**Minimum direct gap, effective hole mass and volume per atom of crystals that contain fluorine: calculated values**

The following table presents the minimum direct gap, effective hole mass and volume per atom of 6 crystals that contain fluorine, as calculated with vdW-DF-C09 using SIESTA.

| crystal | minimum direct gap (eV) | hole mass (mₑ) | volume per atom (Å³) |
|---|---|---|---|
| MgF2 (rutile) | 6.8 | 3.040 | 11.081 |
| CdF2 (fluorite) | 3.4 | 2.708 | 13.216 |
| Cs2ClF (P4/mbm) | 5.2 | 1.216 | 29.387 |
| HfI2F2 (Cmmm) | 1.4 | 0.720 | 30.651 |
| Cs2BrF (P4/mbm) | 4.4 | 0.969 | 32.340 |
| Cs2IF (P4/mbm) | 3.4 | 0.704 | 37.359 |

Of all the entries, Cs2IF shows the largest volume per atom (37.359 Å³), while MgF2 shows the smallest volume per atom (11.081 Å³). A larger volume per atom is, for the most part, accompanied by a smaller effective hole mass.

One deviation concerns Cs2BrF and HfI2F2. The volume per atom is larger for Cs2BrF, at 32.340 Å³ against 30.651 Å³, but the effective hole mass of Cs2BrF, 0.969 mₑ, is larger than that of HfI2F2, 0.720 mₑ. Descending one group of the periodic table in a single element gives the series Cs2ClF 29.387 Å³, Cs2BrF 32.340 Å³, Cs2IF 37.359 Å³, along which the volume per atom increases throughout.